Computed Fermi velocity and density of states near the Fermi level for elemental crystals

The Fermi velocity and density of states near the Fermi level below are computed values. We got them with PW91 in PySCF, for 13 elemental crystals. The geometries here were relaxed with PBEsol first. These calculations used them as they were.

| crystal | mean Fermi velocity (×10⁵ m/s) | DOS within 0.2 eV of the Fermi level (states/eV per atom) |
|---|---|---|
| Al (hcp) | 15.245 | 0.4 |
| Ag (P6_3/mmc) | 13.973 | 0.3 |
| W (bcc) | 8.252 | 0.5 |
| Bi (Pm-3m) | 17.630 | 0.5 |
| Sn (Cmmm) | 13.694 | 0.5 |
| Er (fcc) | 0.460 | 14.5 |
| Fe (bcc) | 4.243 | 0.9 |
| Au (fcc) | 13.878 | 0.3 |
| Au (bcc) | 14.595 | 0.3 |
| Mo (bcc) | 8.237 | 0.6 |
| Hf (fcc) | 4.870 | 1.3 |
| In (P6/mmm) | 13.206 | 0.6 |
| Pd (fcc) | 3.103 | 2.0 |

The Fermi velocity and the density of states near the Fermi level mostly pull in opposite directions. The crystals with the higher Fermi velocity tend to have the lower density of states near the Fermi level. Here's an exception. The Fermi velocity of Bi, 17.630 ×10⁵ m/s, is higher than the 13.878 ×10⁵ m/s of Au (fcc). Even so, the density of states near the Fermi level of Bi is higher: 0.5 states/eV per atom, where Au (fcc) has 0.3 states/eV per atom. Which crystal has the highest Fermi velocity? That's Bi, at 17.630 ×10⁵ m/s. The lowest belongs to Er, at 0.460 ×10⁵ m/s.